Below are 9 crystals of space group Pmc2_1 that contain silicon. The density of states near the Fermi level and lattice parameter c shown for them are PBEsol results from VASP.

```
crystal   DOS within 0.2 eV of the Fermi level (states/eV per atom)  c (Å)
SrTiSi2                                                       0.858   7.12
ZrTiSi2                                                       0.295   6.74
TiPdSi2                                                       0.432   6.52
ZrPtSi2                                                       0.498   6.14
PdPtSiGe                                                      0.255   5.62
Fe2SiP                                                        0.710   5.28
CoCuSiGe                                                      0.316   5.28
Pt2SiPb                                                       0.429   5.22
VNi2Si                                                        0.837   4.48
```

In the table, SrTiSi2 has the highest density of states near the Fermi level. That value is 0.858 states/eV per atom. At the other end sits PdPtSiGe, with 0.255 states/eV per atom. For these crystals, the lattice parameter c and the density of states near the Fermi level show no clear link. The lattice parameter c of Fe2SiP is 5.28 Å. That of Pt2SiPb is 5.22 Å, nearly the same. But their density of states near the Fermi level values, 0.710 states/eV per atom and 0.429 states/eV per atom, are clearly apart.